### Computed distance to the site's neighbours, change in volume per atom and maximum gap near the Fermi level of point defects in crystals that contain mercury

For each of 10 point defects in crystals that contain mercury, the distance to the site's neighbours, change in volume per atom and maximum gap near the Fermi level were calculated with PBEsol in VASP and entered in the table below.

| crystal | crystal structure | defect | mean distance to neighbours (Å) | change in volume (%) | max. gap near the Fermi level (eV) |
|---|---|---|---|---|---|
| MgHgS2 | R3m | 25% N, +1.5% biaxial strain in the (0001) plane | 2.41 | −7.4 | 0.414 |
| Zn2BeHgTe4 | Pmm2 | As-doped, cell of 32 atoms | 2.41 | −1.8 | 0.866 |
| K2HgO2 | I4/mmm | Al-doped, cell of 25 atoms | 1.69 | −1.4 | 0.972 |
| Mg2HgTe2Se | I-4m2 | Au-doped, cell of 30 atoms | 2.69 | −0.9 | 0.598 |
| Cd3HgS4 | Amm2 | Al-doped, cell of 32 atoms | 2.29 | −0.7 | 0.660 |
| HgTe | P3_121 | Bi-doped, cell of 24 atoms | 2.92 | −0.2 | 0.219 |
| MgZnHgTe3 | Imm2 | 16.7% Cl | 2.79 | 0.5 | 0.401 |
| MgHgTeSe | R3m | 25% In | 2.80 | 1.7 | 0.222 |
| Zn3HgSe2S2 | Amm2 | 12.5% Sb | 2.58 | 2.1 | 0.437 |
| Cd3HgSeS3 | R3m | Bi-doped, cell of 32 atoms | 2.74 | 2.4 | 0.667 |

The distance to the site's neighbours and the maximum gap near the Fermi level broadly run against each other: crystals whose distance to the site's neighbours is larger mostly have a smaller maximum gap near the Fermi level. An exception is Bi-doped Cd3HgSeS3: its distance to the site's neighbours is larger than that of MgHgS2 with 25% N (2.74 Å against 2.41 Å), yet its maximum gap near the Fermi level is larger (0.667 eV against 0.414 eV). A mean maximum gap near the Fermi level of 0.409 eV is found for the 4 crystals that contain magnesium, and of 0.637 eV for the rest.